Crystals of the CdI2 type: density, volume per atom and lattice parameter c

Here we compare 8 crystals of the CdI2 type. For each one the table gives the density, volume per atom and lattice parameter c. The values come from vdW-DF-cx calculations in VASP.

```
crystal	density (g/cm³)	volume per atom (Å³)	c (Å)
SiS2	2.8	18.00	5.805
SiO2	3.4	9.67	4.625
ZrS2	3.9	22.03	5.782
SiSe2	4.8	21.32	6.078
ZrSe2	5.6	24.58	6.090
SnSe2	6.0	25.68	6.057
HfSe2	7.7	24.34	6.122
PtSe2	9.8	20.02	4.876
```

The table shows a trend. The lattice parameter c is usually larger in crystals whose volume per atom is larger. An exception is SnSe2 against HfSe2. Its volume per atom is larger (25.68 Å³ against 24.34 Å³), yet its lattice parameter c is smaller (6.057 Å against 6.122 Å). Follow one element down its group: SiO2 4.625 Å, SiS2 5.805 Å, SiSe2 6.078 Å. The lattice parameter c rises at each step.